# Calculated maximum gap near the Fermi level and distance to the site's neighbours of point defects in crystals that contain sulfur

This table summarises the maximum gap near the Fermi level and distance to the site's neighbours of 13 point defects in crystals that contain sulfur. Each value comes from a PBE+D3(BJ) calculation run in the unnamed code.

```
crystal      crystal structure                                                                defect  max. gap near the Fermi level (eV)  mean distance to neighbours (Å)
MoSeS                      R3m                      6.25% Cl, −3% biaxial strain in the (0001) plane                                0.80                           2.4605
Mo4Te3Se2S3                 Cm                                                               8.33% I                                0.55                           2.7874
MoS2                  P6_3/mmc  W-doped, +0.75% biaxial strain in the (0001) plane, cell of 24 atoms                                0.76                           2.4055
W2Se3S                      Cm                                                                25% Nb                                0.79                           2.5466
Sb2TeSeS                  P2/m                                                              6.25% Hg                                0.54                           3.1164
WS2                   P6_3/mmc                    6.25% Br, +2.4% biaxial strain in the (0001) plane                                0.50                           2.6524
WSeS                     P-6m2                                            As-doped, cell of 24 atoms                                0.72                           2.5560
SnS2                 CdI2 type                     12.5% P, −1.6% biaxial strain in the (0001) plane                                0.51                           2.5819
W3MoS8                    Pmm2                                            Se-doped, cell of 24 atoms                                0.80                           2.5215
ZrTiS4                   P-3m1                                            Bi-doped, cell of 24 atoms                                0.25                           2.6724
WMoSe2S2                 P-6m2                                            As-doped, cell of 24 atoms                                0.62                           2.5348
HfSnS4                   P-3m1                                            Bi-doped, cell of 24 atoms                                0.33                           2.6981
W4SeS7                    P3m1                                             P-doped, cell of 48 atoms                                0.55                           2.4105
```

Crystals with a larger distance to the site's neighbours generally have a smaller maximum gap near the Fermi level, although the trend is not without exceptions. Compare W2Se3S with 25% Nb with P-doped W4SeS7: the former has the larger distance to the site's neighbours, at 2.5466 Å against 2.4105 Å, but its maximum gap near the Fermi level of 0.79 eV is larger than the 0.55 eV of P-doped W4SeS7. Another such case is Mo4Te3Se2S3 with 8.33% I. Its distance to the site's neighbours is larger than that of WS2 with 6.25% Br (2.7874 Å and 2.6524 Å respectively), yet its maximum gap near the Fermi level is larger (0.55 eV as opposed to 0.50 eV). The distance to the site's neighbours ranges from 2.4055 Å for W-doped MoS2 to 3.1164 Å for Sb2TeSeS with 6.25% Hg. WS2 with 6.25% Br and Bi-doped ZrTiS4 have almost the same distance to the site's neighbours (2.6524 Å and 2.6724 Å) but clearly different values of maximum gap near the Fermi level (0.50 eV and 0.25 eV).